## Crystals of space group P-4m2: lattice parameter c, elastic constant C33, elastic constant C44 and elastic constant C13

Calculated here with rev-vdW-DF2 in CP2K: lattice parameter c, elastic constant C33, elastic constant C44 and elastic constant C13 of 7 crystals of space group P-4m2, one row per crystal.

| crystal | c (Å) | C33 (GPa) | C44 (GPa) | C13 (GPa) |
|---|---|---|---|---|
| SiC3 | 4.10 | 663 | 307.29 | 130.2 |
| GeC3 | 4.25 | 591 | 252.09 | 118.2 |
| SnC3 | 4.66 | 455 | 69.66 | 111.2 |
| GaInN2 | 4.85 | 201 | 98.65 | 117.6 |
| Zn2SeS | 5.57 | 88 | 39.42 | 53.4 |
| Cd2SeS | 6.05 | 62 | 21.21 | 46.0 |
| Hg2SeS | 6.13 | 57 | 15.39 | 44.4 |

Of all entries, SiC3 comes out with the highest elastic constant C13 (130.2 GPa) and Hg2SeS with the lowest elastic constant C13 (44.4 GPa). Without a single exception, ranking by elastic constant C13 gives the same order as ranking by elastic constant C44. Averaged over the 3 crystals that contain sulfur, the elastic constant C13 is 47.9 GPa. The remaining crystals average 119.3 GPa.